The values in the following table are band gap and mean nearest-neighbour distance for 7 sheets that contain arsenic, all computed with LDA in SIESTA.

| crystal | form | band gap (eV) | mean nearest-neighbour distance (Å) |
|---|---|---|---|
| As4Se3S3 | single layer | 0.99 | 2.449 |
| GeAs | 2 layers | 0.70 | 2.458 |
| As4Se3SO2 | single layer | 0.63 | 2.234 |
| HfTiAs2Br2 | 2 layers | 0.58 | 2.559 |
| Bi2As2Te3S3 | single layer | 0.56 | 2.669 |
| Cd2AsBr | single layer | 0.00 | 2.606 |
| Cd2AsCl | single layer | 0.00 | 2.578 |

On the whole, the band gap falls as the mean nearest-neighbour distance rises: where the mean nearest-neighbour distance is larger, the band gap is mostly smaller. Bi2As2Te3S3 and Cd2AsCl go against this tendency. Bi2As2Te3S3 has the larger mean nearest-neighbour distance (2.669 Å against 2.578 Å), yet its band gap is larger (0.56 eV against 0.00 eV). Averaged over the 3 crystals that contain sulfur, the band gap is 0.73 eV. For the rest it is 0.32 eV.